Calculated Debye temperature, Young's modulus and volume per atom for 10 crystals of space group P4/mmm are tabulated here. Method: PBEsol, program: VASP 6.6.1.

| crystal | elastic Debye temperature (K) | Young's modulus (GPa) | volume per atom (Å³) |
|---|---|---|---|
| NaLaSi2O6 | 784.2 | 345.62 | 9.5 |
| NiRuSi2 | 479.6 | 218.85 | 11.7 |
| NiPd | 392.9 | 216.73 | 12.6 |
| ZnNiCu2 | 417.2 | 190.50 | 11.4 |
| ZrZn2Ga | 410.1 | 183.09 | 16.1 |
| LaMgNO | 490.1 | 179.74 | 15.1 |
| La2SeS | 283.0 | 102.52 | 25.9 |
| Ag3Au | 215.6 | 95.96 | 16.7 |
| CaMgSe2 | 353.2 | 91.67 | 23.0 |
| CdPb | 108.6 | 26.22 | 26.0 |

- CdPb has the largest volume per atom (26.0 Å³), NaLaSi2O6 the smallest (9.5 Å³).
- Crystals with a higher Young's modulus mostly have a smaller volume per atom.
- NiRuSi2 and ZnNiCu2 run against this: NiRuSi2 has the higher Young's modulus (218.85 GPa against 190.50 GPa), yet its volume per atom is larger, 11.7 Å³ against 11.4 Å³.
- Averaged over the 3 crystals that contain nickel, the volume per atom is 11.9 Å³, against 18.9 Å³ for the remaining ones.